### Calculated volume per atom, shear modulus, Grüneisen parameter and heat capacity at 300 K across crystals of three elements

This table gives the volume per atom, shear modulus, Grüneisen parameter and heat capacity at 300 K of 7 crystals of three elements. Every value was computed with LDA using VASP.

| crystal | structure | volume per atom (Å³) | shear modulus (GPa) | Grüneisen parameter at 300 K | isobaric heat capacity at 300 K (J/(K·mol of atoms)) |
|---|---|---|---|---|---|
| Li2MgTl | Heusler | 17.65 | 22.17 | 1.7 | 23.7 |
| Li2MgPb | Heusler | 18.57 | 21.70 | 1.6 | 23.7 |
| LiZnN | half-Heusler | 9.19 | 101.59 | 1.5 | 19.0 |
| Na5Li3Te4 | P-43m | 27.12 | 11.96 | 1.3 | 24.4 |
| K4SeS | P4/mmm | 32.86 | 9.92 | 1.3 | 24.8 |
| MgZnTe2 | P-4m2 | 29.75 | 16.77 | 0.6 | 23.7 |
| CuScO2 | R-3m | 12.23 | 47.26 | 0.3 | 19.4 |

Sorting by shear modulus shows a tendency: the higher the shear modulus, the smaller the volume per atom, with some departures. MgZnTe2 and Na5Li3Te4 run against this tendency: MgZnTe2 has the higher shear modulus of the two (16.77 GPa against 11.96 GPa), yet its volume per atom is larger (29.75 Å³ against 27.12 Å³).